### Substitution energy and density of states near the Fermi level of point defects in crystals that contain aluminium

The table below lists the substitution energy and density of states near the Fermi level of 18 point defects in crystals that contain aluminium, calculated with PBEsol in VASP.

| crystal | crystal structure | defect | substitution energy (eV) | DOS within 0.4 eV of the Fermi level (states/eV per atom) |
|---|---|---|---|---|
| Sr3AlO | Pm-3m | N-doped, cell of 40 atoms | 4.0 | 0.7 |
| AlGa3PN3 | P3m1 | Hg-doped, cell of 32 atoms | 2.1 | 0.1 |
| TaNbAl6 | Cmmm | W-doped, −0.75% biaxial strain in the (010) plane, cell of 32 atoms | 1.2 | 0.2 |
| Zr5Al2C3 | R-3m | Ti-doped, cell of 30 atoms | 0.2 | 0.4 |
| MgAl2Cu | Cmcm | Si-doped, cell of 32 atoms | 0.2 | 0.3 |
| SrAl4 | I4/mmm | Ge-doped, cell of 25 atoms | -0.1 | 0.3 |
| TaAl3 | Cmmm | Hf-doped, cell of 36 atoms | -0.4 | 0.5 |
| AlRu | P4/mmm | Au-doped, +3% biaxial strain in the (001) plane, cell of 32 atoms | -0.4 | 0.7 |
| Al5Mo | P6_322 | Cd-doped, cell of 36 atoms | 1.3 | 0.2 |
| Li5Al4 | P-3m1 | Zn-doped, cell of 36 atoms | -0.1 | 0.2 |
| Nb4Al2CN | P-3m1 | Ta-doped, cell of 32 atoms | 0.0 | 0.4 |
| AlPtMo6 | Pm-3 | Cu-doped, cell of 32 atoms | 1.4 | 0.7 |
| Sc3AlN | Pm-3m | Zn-doped, cell of 35 atoms | 0.4 | 0.4 |
| BaAl9Fe2 | P6/mmm | Mn-doped, cell of 24 atoms | 0.7 | 0.6 |
| MgAl2 | I4_1/amd | Zn-doped, +1.5% biaxial strain in the (001) plane, cell of 24 atoms | 0.0 | 0.4 |
| Al3NiPt | P3m1 | Fe-doped, cell of 30 atoms | 2.0 | 0.3 |
| Al5FeCu4 | P4/mmm | Ni-doped, cell of 40 atoms | -0.3 | 0.3 |
| Al4Ag | P-6m2 | Ga-doped, cell of 40 atoms | 0.1 | 0.4 |

Knowing the substitution energy of a crystal in this table tells you little about its density of states near the Fermi level. All defects here are neutral. Their energies refer to atoms exchanged with the pure elements.